# Crystals of space group P6/mmm: maximum zone-centre phonon frequency without LO shift and elastic constant C33

This page gathers maximum zone-centre phonon frequency without LO shift and elastic constant C33 for 16 crystals of space group P6/mmm. None of these numbers are measured. They come from PET-OMat-S calculations run in UPET 0.3.1.

| crystal | max. phonon at Γ, no LO shift (cm⁻¹) | C33 (GPa) |
|---|---|---|
| PrRh3C2 | 476 | 327 |
| GdNi2Si3 | 441 | 308 |
| PrMn3C2 | 517 | 292 |
| ScZn3C2 | 458 | 290 |
| SrZrNi10 | 351 | 279 |
| YZn3C2 | 341 | 265 |
| HfMn6Ga6 | 324 | 263 |
| ThV2H2 | 1137 | 260 |
| LaRu3Pb2 | 219 | 240 |
| YRu3Pb2 | 226 | 240 |
| LaPd2Ge3 | 228 | 157 |
| YMg3Si2 | 397 | 128 |
| Cd2Bi | 121 | 119 |
| LaTiPb4 | 101 | 100 |
| Li2Ag | 403 | 89 |
| KCo2Hg9 | 198 | 42 |

If you compare pairs of crystals, the one with the higher maximum zone-centre phonon frequency without LO shift mostly also has the higher elastic constant C33. An example that breaks the pattern: Li2Ag (maximum zone-centre phonon frequency without LO shift 403 cm⁻¹, elastic constant C33 89 GPa) and LaRu3Pb2 (maximum zone-centre phonon frequency without LO shift 219 cm⁻¹, elastic constant C33 240 GPa). Although the maximum zone-centre phonon frequency without LO shift of Li2Ag is higher, its elastic constant C33 is lower. ThV2H2 is also an exception when compared with GdNi2Si3. Its maximum zone-centre phonon frequency without LO shift is higher, 1137 cm⁻¹ compared with 441 cm⁻¹, while its elastic constant C33 is lower, 260 GPa compared with 308 GPa. The highest maximum zone-centre phonon frequency without LO shift in the table belongs to ThV2H2 (1137 cm⁻¹). The lowest maximum zone-centre phonon frequency without LO shift belongs to LaTiPb4 (101 cm⁻¹). Taking only the 3 crystals that contain lead, the mean maximum zone-centre phonon frequency without LO shift comes to 182 cm⁻¹. The rest of the table gives 415 cm⁻¹.